The degree of spin polarisation near the Fermi level and Fermi velocity shown here for 7 crystals of two elements come from PBEsol calculations run in GPAW. These calculations start from structures that were relaxed with PBE beforehand. The mean atomic mass column comes straight from the chemical formula, not from the calculations.

| crystal | mean atomic mass (u) | degree of spin polarisation (%) | mean Fermi velocity (×10⁵ m/s) |
|---|---|---|---|
| Ni2Rh (CdI2 type) | 73.4 | 42.2 | 2.70 |
| FeSi (rock salt) | 42.0 | 62.1 | 2.52 |
| NiPd (CsCl type) | 82.6 | 64.5 | 2.78 |
| Fe2Pt (CdI2 type) | 102.3 | 65.7 | 2.90 |
| Co3Pd (Cu3Au type) | 70.8 | 75.4 | 2.88 |
| Ni2Pt (CdI2 type) | 104.2 | 75.7 | 2.77 |
| CoPt (CsCl type) | 127.0 | 86.1 | 2.34 |

The highest degree of spin polarisation near the Fermi level in the table belongs to CoPt, at 86.1 %, and the lowest degree of spin polarisation near the Fermi level belongs to Ni2Rh, at 42.2 %. On the whole, a higher degree of spin polarisation near the Fermi level goes along with a higher mean atomic mass in this table. Co3Pd and NiPd go against the trend. With 75.4 % against 64.5 %, Co3Pd has the higher degree of spin polarisation near the Fermi level, yet its mean atomic mass of 70.8 u is lower than the 82.6 u of NiPd. The mean degree of spin polarisation near the Fermi level is 75.8 % across the 3 crystals that contain platinum, compared with 61.1 % across the others.